### Table of band gap, density and mean nearest-neighbour distance: crystals that contain oxygen

We ran optB88-vdW calculations in CP2K 2026.2 for 6 crystals that contain oxygen, and the table shows the resulting band gap, density and mean nearest-neighbour distance. The mean atomic mass is not a calculated result. It follows directly from the formula.

```
crystal    structure  band gap (eV)  density (g/cm³)  mean atomic mass (u)  mean nearest-neighbour distance (Å)
Ta2O5           Cmmm            2.2            7.610                 63.13                               1.9323
RbLiTa2O6       Pmm2            2.3            7.128                 55.03                               2.0310
Sr2NbSnO6     P4/mmm            0.0            5.717                 48.29                               2.2116
GeO2          P3_221            3.2            4.266                 34.88                               1.7690
Hf2WSiO8        P3m1            0.0            3.787                 58.07                               1.7782
Li2O            Pnma            5.5            2.096                  9.96                               1.9655
```

Crystals with a larger band gap tend to have a lower mean atomic mass, though not in every case. One exception is Ta2O5. Its band gap is larger than that of Sr2NbSnO6 (2.2 eV against 0.0 eV), yet its mean atomic mass is higher (63.13 u against 48.29 u).